For 9 films that contain scandium, density of states near the Fermi level, work function and surface energy were computed with PBE, using Quantum ESPRESSO 7.5, and are collected below.

```
crystal          crystal structure   film  DOS within 0.2 eV of the Fermi level (states/eV per atom)  work function (eV)  surface energy (J/m²)
ScTaC2(11-20)                 R-3m  4.8 Å                                                       0.49               3.901                   3.32
ScTaRu2Si2(100)             Pmn2_1  6.0 Å                                                       0.70               4.368                   2.34
ScNiSi(010)                   Pnma  6.0 Å                                                       0.65               4.179                   1.89
ScNi2Si2(100)               I4/mmm  7.6 Å                                                       0.71               4.431                   1.88
ScNb(11-20)                WC type  6.1 Å                                                       1.54               3.144                   1.35
ScAg2(001)                  I4/mmm  4.5 Å                                                       0.83               4.188                   1.09
ScVGe4(110)                   F222  8.8 Å                                                       0.72               4.057                   1.09
ScAuGe(100)                 P4/nmm  9.5 Å                                                       0.39               3.770                   0.70
ScSb(001)                rock salt  8.8 Å                                                       0.17               4.139                   0.54
```

The largest work function in the table belongs to ScNi2Si2(100) (4.431 eV), the smallest work function to ScNb(11-20) (3.144 eV). Plotted against each other, surface energy and work function scatter without a clear trend in this set.